# Calculated longitudinal speed of sound, minimum direct gap and Debye temperature of crystals of two elements

Here we collect 16 crystals of two elements together with their longitudinal speed of sound, minimum direct gap and Debye temperature. Every value was calculated with optB88-vdW, using CP2K.

```
crystal,structure,longitudinal speed of sound (km/s),minimum direct gap (eV),elastic Debye temperature (K)
PbSe,rock salt,3.3,0.500,197.3
SiSn,R-3m,4.3,0.388,260.6
AlSb,zinc blende,4.7,1.373,288.7
ZnS,zinc blende,5.3,1.879,338.8
GaP,zinc blende,6.0,1.346,423.9
RuSe2,Pa-3,5.7,0.537,424.8
SiGe,Cm,6.2,1.116,447.6
CaS,rock salt,6.8,3.243,470.6
PtP2,Pa-3,6.1,1.491,477.7
TiC,zinc blende,7.7,0.470,479.1
AlP,zinc blende,8.0,3.329,561.2
Si11Ge,Pmm2,8.2,0.879,597.9
GaN,zinc blende,7.2,1.406,600.4
GaN,wurtzite,7.2,1.573,603.2
AlN,zinc blende,10.6,4.443,941.1
BP,wurtzite,11.3,2.907,1069.2
```

There is a tendency for the longitudinal speed of sound and the Debye temperature to rise together: crystals with a higher longitudinal speed of sound usually have a higher Debye temperature. AlP and GaN (wurtzite) go against the tendency. Although the longitudinal speed of sound of AlP is higher (8.0 km/s versus 7.2 km/s), its Debye temperature is lower than that of GaN (wurtzite) (561.2 K versus 603.2 K). If we take the 3 crystals that contain nitrogen, their Debye temperature averages 714.9 K. For the rest of the table the average is 464.4 K. Of all the crystals in the table, BP has the highest Debye temperature, 1069.2 K, and PbSe the lowest, 197.3 K.